Computed lattice parameter c, minimum direct gap and formation energy of crystals of space group P-6

This table collects calculated lattice parameter c, minimum direct gap and formation energy for 6 crystals of space group P-6. The method throughout is PBE+D3(BJ), and the program is VASP.

```
crystal    c (Å)  minimum direct gap (eV)  formation energy (eV/atom)
Sc2AlB3N6   6.44                      1.8                     -0.8973
Si4SnC7     6.51                      0.2                      0.4584
Si4PbC7     6.55                      0.2                      0.5576
Si4GeC7     6.59                      0.3                      0.4132
AlIn2B3N6   6.77                      2.1                     -0.4342
AlGa2B3N6   6.80                      2.6                     -0.6778
```

As a rule, crystals with a larger minimum direct gap have a lower formation energy, though the tendency is not strict. Compare AlIn2B3N6 with Sc2AlB3N6: the minimum direct gap of AlIn2B3N6 is larger (2.1 eV against 1.8 eV), while its formation energy is higher (-0.4342 eV/atom against -0.8973 eV/atom). This runs against the tendency. Averaged over the 3 crystals that contain boron, the minimum direct gap is 2.2 eV, compared with 0.2 eV for the rest.